## Table of crystals that contain scandium with Debye temperature and volume per atom

For 11 crystals that contain scandium I ran PET-MAD-S 1.6 calculations in UPET. The table gives the resulting Debye temperature and volume per atom.

| crystal | elastic Debye temperature (K) | volume per atom (Å³) |
|---|---|---|
| Sc2Sb2Te5Se (Pm) | 194 | 31.023 |
| Th3ScAs4 (Pm-3m) | 289 | 25.894 |
| ScAlP2 (P-4m2) | 316 | 23.338 |
| Sc2AlRu3 (P-3m1) | 391 | 15.345 |
| YScIn2N4 (Pmmm) | 580 | 12.838 |
| ScN (P6_3/mmc) | 604 | 13.316 |
| ScInN2 (C2/m) | 616 | 11.941 |
| YSc2AlGaN5 (Cm) | 665 | 11.173 |
| Sc2TaNbN4 (P-6m2) | 714 | 10.755 |
| YScN2 (P4/mmm) | 716 | 13.146 |
| ScAlN2 (P4/mmm) | 1018 | 9.955 |

- Of all entries, Sc2Sb2Te5Se has the largest volume per atom (31.023 Å³) and ScAlN2 the smallest (9.955 Å³).
- Crystals with a higher Debye temperature mostly have a smaller volume per atom.
- YScN2 and ScInN2 go against this. YScN2 has the higher Debye temperature (716 K against 616 K), yet its volume per atom is larger: 13.146 Å³ against 11.941 Å³.
- 7 crystals contain nitrogen. Their volume per atom averages 11.875 Å³, against 23.900 Å³ for the remaining ones.